## Debye temperature, elastic constant C13, minimum optical phonon frequency and basal-plane Drude plasma energy for a set of crystals that contain niobium

The values of Debye temperature, elastic constant C13, minimum optical phonon frequency and basal-plane Drude plasma energy in this table are calculated, not measured. They come from PBEsol runs in the unnamed plane-wave code for 10 crystals that contain niobium.

| crystal | structure | elastic Debye temperature (K) | C13 (GPa) | min. optical phonon at Γ (cm⁻¹) | basal-plane Drude plasma energy (eV) |
|---|---|---|---|---|---|
| NbCu | NiAs type | 280.1 | 133.72 | 139.1 | 3.01 |
| NbRu2 | I4/mmm | 355.8 | 188.33 | 74.5 | 6.70 |
| NbW4 | R-3m | 370.9 | 212.49 | 161.4 | 7.18 |
| NbVC | I-4m2 | 464.6 | 121.33 | 180.6 | 3.65 |
| TiNbN2 | R3m | 491.3 | 192.06 | 145.9 | 4.93 |
| TaNb2MoC2 | P3m1 | 495.4 | 147.19 | 79.7 | 3.89 |
| Nb3CN | R3m | 546.3 | 197.32 | 109.8 | 5.21 |
| NbVCS | R3m | 590.4 | 148.43 | 204.8 | 4.61 |
| HfNb2CN2 | P-3m1 | 616.7 | 217.12 | 113.0 | 7.38 |
| TaNb2CN2 | P3m1 | 667.5 | 134.64 | 135.7 | 4.47 |

Crystals with a higher basal-plane Drude plasma energy mostly have a higher elastic constant C13 as well. The tendency has exceptions. NbRu2 and TiNbN2 do not fit the tendency. The basal-plane Drude plasma energy is 6.70 eV for NbRu2 and 4.93 eV for TiNbN2. The elastic constant C13 is 188.33 GPa for NbRu2 and 192.06 GPa for TiNbN2, so the elastic constant C13 of NbRu2 is lower. Of all entries, HfNb2CN2 shows the highest basal-plane Drude plasma energy (7.38 eV). The lowest basal-plane Drude plasma energy belongs to NbCu (3.01 eV).